### Table of Fermi velocities for crystals that contain indium

The table lists the Fermi velocities of 9 crystals that contain indium, calculated with PBEsol+D3 in GPAW. The structures had been relaxed with PBE before these calculations. Mean atomic masses follow directly from the formulas and are not calculation results.

| crystal | structure | mean atomic mass (u) | mean Fermi velocity (×10⁵ m/s) |
|---|---|---|---|
| AlInBi2 | Pmmm | 140 | 9.7 |
| InSb | Pmmn | 118 | 10.0 |
| InCd | WC type | 114 | 12.4 |
| InCd | CsCl type | 114 | 13.4 |
| InAlSb2 | Pmm2 | 96 | 9.5 |
| InBSbAs | Pmm2 | 81 | 6.3 |
| GaInAsN | Pmm2 | 68 | 5.4 |
| InAgO2 | P4/mmm | 64 | 8.6 |
| InCuO2 | P4mm | 53 | 5.0 |

The highest Fermi velocity in the table belongs to InCd (CsCl type) (13.4 ×10⁵ m/s), the lowest Fermi velocity to InCuO2 (5.0 ×10⁵ m/s). In most cases, the higher the Fermi velocity, the higher the mean atomic mass. The trend does not hold for InCd (CsCl type) and AlInBi2, among others: InCd (CsCl type) has the higher Fermi velocity of the two (13.4 ×10⁵ m/s against 9.7 ×10⁵ m/s) but a lower mean atomic mass (114 u against 140 u).